## Computed lattice parameter a, effective electron mass and band gap of selected crystals of space group I4/mcm that contain oxygen

The following table summarises the lattice parameter a, effective electron mass and band gap of 9 crystals of space group I4/mcm that contain oxygen, each calculated with r2SCAN as implemented in VASP 6.6.1.

\begin{tabular}{lrrr}
\hline
crystal & a (Å) & electron mass (mₑ) & band gap (eV) \\
\hline
K3SeO4F & 7.28 & 0.673 & 4.8 \\
BaZrO3 & 5.95 & 0.518 & 3.7 \\
SrSnO3 & 5.69 & 0.300 & 2.5 \\
SrTiO3 & 5.53 & 0.621 & 2.3 \\
ZnSnO3 & 5.53 & 0.187 & 1.1 \\
LaAlO3 & 5.35 & 0.558 & 4.1 \\
AlBiO3 & 5.30 & 0.239 & 2.0 \\
AlGaO3 & 5.26 & 0.211 & 1.1 \\
AlInO3 & 5.24 & 0.249 & 1.3 \\
\hline
\end{tabular}

The effective electron mass ranges from 0.187 mₑ for ZnSnO3 to 0.673 mₑ for K3SeO4F. In most cases, a larger effective electron mass goes together with a larger band gap. The trend does not hold for SrTiO3 and BaZrO3. Although SrTiO3 has the larger effective electron mass of the two (0.621 mₑ against 0.518 mₑ), its band gap is smaller than that of BaZrO3 (2.3 eV against 3.7 eV).